# Lattice parameter a, density and lattice parameter b for a set of crystals of space group Pnnm that contain arsenic

The lattice parameter a, density and lattice parameter b in this table were calculated for 6 crystals of space group Pnnm that contain arsenic with PBE. The calculations were run in CP2K. Unlike the other columns, the mean atomic mass comes from the formula alone and not from the calculations.

```
crystal  mean atomic mass (u)  a (Å)  density (g/cm³)  b (Å)
NiAs2                   69.51  4.800            6.846  5.855
CoAs2                   69.59  5.135            7.309  5.919
FeAs2                   68.56  5.327            7.357  6.015
PtAs2                  114.97  4.871            9.874  6.089
RuAs2                   83.64  5.508            8.017  6.259
OsAs2                  113.36  5.491           10.744  6.266
```

As a rule, though with some exceptions, the crystals with the larger lattice parameters a also have the larger lattice parameters b. CoAs2 goes against this trend. Its lattice parameter a is larger than that of PtAs2, 5.135 Å against 4.871 Å. Yet its lattice parameter b is smaller, 5.919 Å against 6.089 Å. Of all entries, NiAs2 has the smallest lattice parameter a at 4.800 Å, and RuAs2 the largest at 5.508 Å.